The table lists elastic constant C44, formation energy and volume per atom for 8 crystals that contain carbon, calculated with PET-OMat-S in UPET.

| crystal | C44 (GPa) | formation energy (eV/atom) | volume per atom (Å³) |
|---|---|---|---|
| V2GaC (R3m) | 133 | -0.5218 | 12.00 |
| Ta2VC3 (P-6) | 117 | -0.0788 | 11.33 |
| Cr4AlGeC2 (P-6m2) | 99 | -0.1638 | 11.17 |
| Ti6AlGaC2 (P4/mmm) | 81 | -0.6387 | 14.51 |
| Si9C (R3m) | 58 | 0.1808 | 18.37 |
| TaC (P6_3mc) | 58 | -0.1028 | 14.13 |
| SiGe3C (R3m) | 50 | 0.4576 | 18.30 |
| Gd3SbC (Pm-3m) | 40 | -0.6529 | 24.05 |

Crystals with a larger volume per atom mostly have a lower elastic constant C44. Against the tendency: volume per atom 12.00 Å³ for V2GaC and 11.17 Å³ for Cr4AlGeC2, elastic constant C44 133 GPa and 99 GPa. The elastic constant C44 of V2GaC is thus higher despite its larger volume per atom. Of the crystals listed, V2GaC has the highest elastic constant C44 and Gd3SbC the lowest.